### Calculated electron affinity, minimum direct gap and ionisation energy for films with (11-20) faces

The table below lists the electron affinity, minimum direct gap and ionisation energy of 7 films with (11-20) faces, all calculated with revPBE+D3(BJ) in SIESTA. The geometries used here come from an earlier relaxation with PBEsol.

```
crystal             crystal structure    film  electron affinity (eV)  minimum direct gap (eV)  ionisation energy (eV)
GaAlSb2(11-20)                    R3m   8.7 Å                     3.8                      1.1                     4.5
MgGeN2(11-20)                    P3m1   8.0 Å                     3.6                      0.9                     4.5
AlB2N3(11-20)                    P3m1   8.2 Å                     2.9                      2.4                     5.1
Al3In2As2P3(11-20)                R3m   6.1 Å                     4.7                      0.6                     5.2
LaGaO3(11-20)                    R-3c  11.1 Å                     3.1                      2.9                     6.0
MgZn3CdS5(11-20)                  R3m   3.9 Å                     2.9                      3.2                     6.1
Li2Ag2BrCl3(11-20)                R3m   9.5 Å                     3.5                      2.7                     6.1
```

Crystals with a larger electron affinity mostly show a smaller minimum direct gap, with some exceptions. Comparing LaGaO3(11-20) and AlB2N3(11-20) shows an exception. The electron affinity is larger for LaGaO3(11-20) (3.1 eV) than for AlB2N3(11-20) (2.9 eV). The minimum direct gap, however, is larger for LaGaO3(11-20) (2.9 eV) than for AlB2N3(11-20) (2.4 eV). Averaged over the 3 entries that contain aluminium, the minimum direct gap comes to 1.4 eV, against 2.4 eV for the remaining crystals.